Using SevenNet with SevenNet-0, we calculated the density and maximum zone-centre phonon frequency without LO shift of 12 crystals that contain cobalt, and the results are collected in the table.

```json
[
  {"crystal": "ZrHfCo4Si4 (C2/m)", "density (g/cm³)": 7.61, "max. phonon at Γ, no LO shift (cm⁻¹)": 460.53},
  {"crystal": "Co7PtSi4 (Pmm2)", "density (g/cm³)": 8.81, "max. phonon at Γ, no LO shift (cm⁻¹)": 457.93},
  {"crystal": "CoSi (Pnma)", "density (g/cm³)": 6.13, "max. phonon at Γ, no LO shift (cm⁻¹)": 398.76},
  {"crystal": "Al3Co2CuRu2 (P2/m)", "density (g/cm³)": 7.56, "max. phonon at Γ, no LO shift (cm⁻¹)": 346.81},
  {"crystal": "CoS (NiAs type)", "density (g/cm³)": 6.04, "max. phonon at Γ, no LO shift (cm⁻¹)": 309.26},
  {"crystal": "Al2CoRh (Heusler)", "density (g/cm³)": 7.04, "max. phonon at Γ, no LO shift (cm⁻¹)": 282.97},
  {"crystal": "Co2Ni (CdI2 type)", "density (g/cm³)": 8.98, "max. phonon at Γ, no LO shift (cm⁻¹)": 269.51},
  {"crystal": "CoNi3W8 (Pm-3m)", "density (g/cm³)": 14.85, "max. phonon at Γ, no LO shift (cm⁻¹)": 248.43},
  {"crystal": "MnCo2Ge (Heusler)", "density (g/cm³)": 8.65, "max. phonon at Γ, no LO shift (cm⁻¹)": 202.95},
  {"crystal": "CoW7 (C2/m)", "density (g/cm³)": 17.85, "max. phonon at Γ, no LO shift (cm⁻¹)": 199.75},
  {"crystal": "CoAu2Pd3Sn2 (Pmm2)", "density (g/cm³)": 12.38, "max. phonon at Γ, no LO shift (cm⁻¹)": 154.30},
  {"crystal": "HfCo (CsCl type)", "density (g/cm³)": 12.56, "max. phonon at Γ, no LO shift (cm⁻¹)": 81.70}
]
```

CoW7 has the highest density in the table, at 17.85 g/cm³, and CoS the lowest, at 6.04 g/cm³. As a rule, though not always, the entries with a higher density show a lower maximum zone-centre phonon frequency without LO shift.

Consider ZrHfCo4Si4 and CoS. Although the density of ZrHfCo4Si4 is higher (7.61 g/cm³ against 6.04 g/cm³), its maximum zone-centre phonon frequency without LO shift is higher: 460.53 cm⁻¹ against 309.26 cm⁻¹. Similar density need not mean similar maximum zone-centre phonon frequency without LO shift: Co7PtSi4 (8.81 g/cm³, 457.93 cm⁻¹) and MnCo2Ge (8.65 g/cm³, 202.95 cm⁻¹) show this.